Using PET-OMAD-S in UPET 0.3.1, we calculated the formation energy, density and mean nearest-neighbour distance of 11 crystals that contain chlorine, and the results are listed below. Mean atomic mass needs no calculation of the crystal. It is fixed by the formula.

```
crystal           structure  formation energy (eV/atom)  mean atomic mass (u)  density (g/cm³)  mean nearest-neighbour distance (Å)
Cu2AuCl3               P3m1                       -0.21                 71.74             6.05                                 2.25
Cu4Br3Cl              P-43m                       -0.33                 66.17             5.25                                 2.34
Zn4Cd2Hg2P4BrCl3       Fmm2                       -0.41                 74.85             5.04                                 2.40
Zn2Hg2As2BrCl          P3m1                       -0.27                 99.64             6.32                                 2.50
Au2Cl3                 R-3c                       -0.02                100.06             7.57                                 2.59
CsTlSnCl6             F-43m                       -1.31                 74.30             4.30                                 2.70
Cs2HgGeCl6             Amm2                       -1.32                 75.17             4.27                                 2.76
Ca2SbCl                P3m1                       -1.50                 59.34             3.00                                 2.86
CsSn2PCl6            P4/mmm                       -0.62                 61.40             3.36                                 2.88
Na4ICl3               Pm-3m                       -1.67                 40.65             2.67                                 2.94
Ba5Br8Cl2              P4/n                       -2.41                 93.12             4.54                                 3.19
```

There is a general tendency for the density to be higher in crystals whose formation energy is higher. Exceptions exist. For CsSn2PCl6, the formation energy is -0.62 eV/atom and the density 3.36 g/cm³, for Ba5Br8Cl2 they are -2.41 eV/atom and 4.54 g/cm³, so the formation energy of CsSn2PCl6 is higher while its density is lower.